The table lists the distance to the site's neighbours, maximum gap near the Fermi level and change in volume per atom of 12 point defects in crystals that contain scandium. All values were calculated with PBEsol in VASP.

| crystal | crystal structure | defect | mean distance to neighbours (Å) | max. gap near the Fermi level (eV) | change in volume (%) |
|---|---|---|---|---|---|
| ScHF2 | P4/mmm | 25% O | 1.507 | 3.727 | −4.383 |
| ScAl3O6 | R3 | Co-doped, cell of 40 atoms | 1.956 | 2.349 | −1.716 |
| Sc2Si2O7 | C2/m | Ti-doped, cell of 33 atoms | 2.062 | 3.600 | −0.833 |
| Y2Sc5InN8 | C222 | 10% Ti | 2.185 | 0.347 | −1.291 |
| Sc2Al2InN5 | R-3m | 16.7% Mg | 2.212 | 1.501 | −0.610 |
| YSc2In2N5 | R3m | 16.7% Zr | 2.247 | 0.552 | 0.281 |
| YScAlN3 | P3m1 | Pb-doped, cell of 24 atoms | 2.285 | 0.480 | 4.104 |
| YSc5N6 | P2/m | In-doped, cell of 24 atoms | 2.312 | 0.221 | 1.146 |
| ScGaN2 | R-3m | 14.3% Ca | 2.317 | 1.542 | 1.772 |
| YScInN3 | Imm2 | C-doped, cell of 30 atoms | 2.348 | 0.955 | 0.821 |
| Y2ScGaN4 | R-3m | 25% Ca | 2.454 | 0.698 | 0.249 |
| LuY2ScO6 | P3m1 | Cl-doped, cell of 30 atoms | 2.740 | 3.478 | 10.008 |

In most cases, a larger distance to the site's neighbours goes with a larger change in volume per atom. An exception is Y2ScGaN4 with 25% Ca. Its distance to the site's neighbours of 2.454 Å is larger than the 2.285 Å of Pb-doped YScAlN3. Its change in volume per atom of 0.249 % is smaller than the 4.104 % of Pb-doped YScAlN3.